**Fermi velocity and maximum atomic spin moment of crystals that contain mercury**

For 14 crystals that contain mercury, the Fermi velocity and maximum atomic spin moment were calculated with PBEsol using FLEUR MaX-R8.1, and the results are collected in the table below. Note on method: the structures were relaxed with PBE ahead of, and independently of, the calculations reported here. Mean atomic masses are included for reference. They are fixed by the composition and do not come from the calculations.

| crystal | structure | mean Fermi velocity (×10⁵ m/s) | mean atomic mass (u) | max. spin moment of an atom (μB) |
|---|---|---|---|---|
| LiGdHg2 | Heusler | 5.3 | 141 | 7.003 |
| GdMgHgPt | F-43m | 6.7 | 144 | 6.980 |
| GdCdHgPt | F-43m | 6.6 | 166 | 6.977 |
| GdZnHgPt | F-43m | 6.9 | 155 | 6.975 |
| GdAgHgPt | F-43m | 6.2 | 165 | 6.972 |
| Eu2HgBi | Heusler | 3.4 | 178 | 6.877 |
| Eu2CdHg | Heusler | 2.9 | 154 | 6.775 |
| Eu2InHg | Heusler | 2.6 | 155 | 6.755 |
| Eu2AlHg | Heusler | 2.5 | 133 | 6.735 |
| LiSmHg2 | Heusler | 1.4 | 140 | 5.689 |
| Mn2HgPb | P4/mmm | 3.2 | 129 | 3.779 |
| LiNdHg2 | Heusler | 1.7 | 138 | 3.431 |
| Mn2HgGe | Pmmm | 2.8 | 96 | 2.994 |
| LiErHg2 | Heusler | 1.0 | 144 | 2.409 |

On balance, a larger maximum atomic spin moment goes with a higher Fermi velocity in this set. One departure from the trend involves LiGdHg2 and GdZnHgPt. The maximum atomic spin moment is 7.003 μB for LiGdHg2 and 6.975 μB for GdZnHgPt, whereas the Fermi velocity is 5.3 ×10⁵ m/s and 6.9 ×10⁵ m/s respectively, so the Fermi velocity of LiGdHg2 is lower despite its larger maximum atomic spin moment.